The table lists the effective electron mass and maximum zone-centre phonon frequency without LO shift of 10 crystals of space group Pmm2, calculated with PBEsol in the unnamed code.

\begin{tabular}{lrr}
\hline
crystal & electron mass (mₑ) & max. phonon at Γ, no LO shift (cm⁻¹) \\
\hline
YAlAsP & 0.4 & 354.1 \\
LaTaSn2O6 & 0.4 & 859.5 \\
ZrHfTi2O8 & 0.7 & 684.6 \\
BaSrHfPbO6 & 0.3 & 756.5 \\
Sr2LaNbO6 & 0.5 & 768.3 \\
HfSnPb2O6 & 0.3 & 728.1 \\
BaZr2SnO6 & 0.8 & 697.1 \\
Al2In4AsP5 & 0.1 & 413.4 \\
BaZr2GeO6 & 1.1 & 708.4 \\
BaZr2PbO6 & 0.7 & 708.4 \\
\hline
\end{tabular}

We find no clear pattern between the maximum zone-centre phonon frequency without LO shift and the effective electron mass in these crystals. Of all entries, BaZr2GeO6 has the largest effective electron mass, at 1.1 mₑ, and Al2In4AsP5 the smallest effective electron mass, at 0.1 mₑ.